### Table of product of resistivity and mean free path and Drude plasma energy for a set of crystals of the CsCl type

Calculations with PBEsol in FLEUR MaX-R8.1 have now been completed for 10 crystals of the CsCl type, and the table presents the resulting product of resistivity and mean free path and Drude plasma energy. Prior to these calculations, the crystal structures had been relaxed with PBE. The mean atomic mass is given by the composition and is therefore independent of the calculations reported here.

```json
[
  {"crystal": "WMo", "resistivity × mean free path (×10⁻¹⁶ Ω m²)": 7.296, "mean atomic mass (u)": 139.9, "Drude plasma energy (eV)": 7.4},
  {"crystal": "NbW", "resistivity × mean free path (×10⁻¹⁶ Ω m²)": 6.824, "mean atomic mass (u)": 138.4, "Drude plasma energy (eV)": 8.1},
  {"crystal": "NbMo", "resistivity × mean free path (×10⁻¹⁶ Ω m²)": 6.407, "mean atomic mass (u)": 94.4, "Drude plasma energy (eV)": 8.3},
  {"crystal": "GaRu", "resistivity × mean free path (×10⁻¹⁶ Ω m²)": 5.806, "mean atomic mass (u)": 85.4, "Drude plasma energy (eV)": 7.3},
  {"crystal": "CuPd", "resistivity × mean free path (×10⁻¹⁶ Ω m²)": 9.132, "mean atomic mass (u)": 85.0, "Drude plasma energy (eV)": 5.7},
  {"crystal": "AlRh", "resistivity × mean free path (×10⁻¹⁶ Ω m²)": 17.087, "mean atomic mass (u)": 64.9, "Drude plasma energy (eV)": 4.9},
  {"crystal": "GaCo", "resistivity × mean free path (×10⁻¹⁶ Ω m²)": 14.165, "mean atomic mass (u)": 64.3, "Drude plasma energy (eV)": 4.1},
  {"crystal": "AlRu", "resistivity × mean free path (×10⁻¹⁶ Ω m²)": 5.629, "mean atomic mass (u)": 64.0, "Drude plasma energy (eV)": 7.7},
  {"crystal": "AlCo", "resistivity × mean free path (×10⁻¹⁶ Ω m²)": 17.081, "mean atomic mass (u)": 43.0, "Drude plasma energy (eV)": 4.0},
  {"crystal": "ScAl", "resistivity × mean free path (×10⁻¹⁶ Ω m²)": 19.799, "mean atomic mass (u)": 36.0, "Drude plasma energy (eV)": 3.5}
]
```

Crystals with a higher Drude plasma energy tend to have a smaller product of resistivity and mean free path, although the relation is not strict. One departure from the trend concerns NbW and GaRu. With a Drude plasma energy of 8.1 eV, NbW lies above GaRu at 7.3 eV, but its product of resistivity and mean free path, 6.824 ×10⁻¹⁶ Ω m², is larger than that of GaRu, 5.806 ×10⁻¹⁶ Ω m². A further exception is found for NbMo and AlRu. The Drude plasma energy of NbMo is higher (8.3 eV against 7.7 eV), yet its product of resistivity and mean free path is larger than that of AlRu (6.407 ×10⁻¹⁶ Ω m² against 5.629 ×10⁻¹⁶ Ω m²). A distinction can be drawn between the 4 crystals that contain aluminium, with a mean product of resistivity and mean free path of 14.899 ×10⁻¹⁶ Ω m², and the rest, with 8.272 ×10⁻¹⁶ Ω m². The product of resistivity and mean free path ranges from 5.629 ×10⁻¹⁶ Ω m² for AlRu to 19.799 ×10⁻¹⁶ Ω m² for ScAl.